Here 6 films that contain nickel are compared by their density of states near the Fermi level, maximum atomic spin moment and work function, each value calculated with r2SCAN as implemented in the unnamed plane-wave code. Before these calculations, all structures were relaxed with a different method, PBE.

| crystal | crystal structure | film | DOS within 0.2 eV of the Fermi level (states/eV per atom) | max. spin moment of an atom (μB) | work function (eV) |
|---|---|---|---|---|---|
| Fe2CoNi(100) | Imm2 | 7.4 Å | 0.866 | 3.11 | 4.2 |
| Fe2Ni9Pt(0001) | P-3m1 | 18.6 Å | 0.701 | 3.34 | 5.1 |
| Fe5Ni4Pt(110) | Pmmm | 8.4 Å | 0.722 | 3.25 | 4.9 |
| Ni3Pt(111) | – | 8 Å, Pt at the surface | 0.946 | 0.97 | 4.8 |
| Fe2Ni(001) | I4/mmm | 22.2 Å | 0.712 | 3.06 | 4.7 |
| FeNi(101) | – | 10 Å, Fe at the surface | 0.713 | 3.12 | 4.9 |

Reading down the column, Fe2Ni9Pt(0001) has the largest work function, 5.1 eV, and Fe2CoNi(100) the smallest, 4.2 eV. Next, set maximum atomic spin moment against work function. On the whole, the crystals with a larger maximum atomic spin moment are those with a larger work function. Against the tendency, Fe2CoNi(100) combines a larger maximum atomic spin moment than Ni3Pt(111) (3.11 μB against 0.97 μB) with a work function that is smaller (4.2 eV against 4.8 eV). Among the crystals, 3 contain platinum. Their mean work function is 4.9 eV, while that of the others is 4.6 eV.